Point defects in crystals that contain nickel: density of states near the Fermi level and defect formation energy

Listed: density of states near the Fermi level and defect formation energy of 15 point defects in crystals that contain nickel. All values were calculated with PBEsol in GPAW 26.7.0.

```
crystal     crystal structure                                                       defect  DOS within 0.4 eV of the Fermi level (states/eV per atom)  defect formation energy (eV)
Ti6Ga16Ni7              Fm-3m                            Ni interstitial, cell of 30 atoms                                                      0.458                         -0.87
CoNi3Si8                 Pmmm                            Co interstitial, cell of 25 atoms                                                      0.208                          0.02
NiH                 rock salt                                  H vacancy, cell of 31 atoms                                                      0.541                          0.34
CoNi2Si6                P-3m1  Ni-on-Si antisite (next to 1 Co and 3 Ni), cell of 36 atoms                                                      0.271                          0.45
NiPtSi2                  P4mm   Si vacancy (next to 2 Ni, 4 Pt and 4 Si), cell of 31 atoms                                                      0.190                          0.67
TiBeNi2                P4/mmm                          Be-on-Ni antisite, cell of 32 atoms                                                      0.685                          0.71
NiMoP2               P6_3/mmc                            Ni interstitial, cell of 33 atoms                                                      0.337                          1.05
Fe3Ni                   Fm-3m         Fe vacancy (next to 4 Fe and 4 Ni), cell of 31 atoms                                                      1.071                          1.58
Al8NiCuMo2             P4/mmm  Cu-on-Mo antisite (next to 8 Al and 2 Cu), cell of 24 atoms                                                      0.353                          1.91
Co3NiSi8                 R-3m                   Co vacancy (site 2 of 2), cell of 35 atoms                                                      0.248                          2.57
Co2NiSi6                P-3m1                                 Co vacancy, cell of 35 atoms                                                      0.231                          2.67
TiAlNi2               Heusler                                 Al vacancy, cell of 31 atoms                                                      0.784                          3.41
NiGe2                fluorite                             C interstitial, cell of 25 atoms                                                      0.401                          4.07
NiSi                     Pmmn                          Si-on-Ni antisite, cell of 32 atoms                                                      0.362                          4.38
NiSi2                fluorite                            Si interstitial, cell of 25 atoms                                                      0.329                          4.78
```

The Fe vacancy in Fe3Ni has the highest density of states near the Fermi level (1.071 states/eV per atom) and the Si vacancy in NiPtSi2 the lowest density of states near the Fermi level (0.190 states/eV per atom). The density of states near the Fermi level does not follow the defect formation energy in any clear way here. Mean density of states near the Fermi level: 0.263 states/eV per atom for the 7 crystals that contain silicon, 0.579 states/eV per atom for all others. The defects are neutral, and their energies are for atoms exchanged with the pure elements.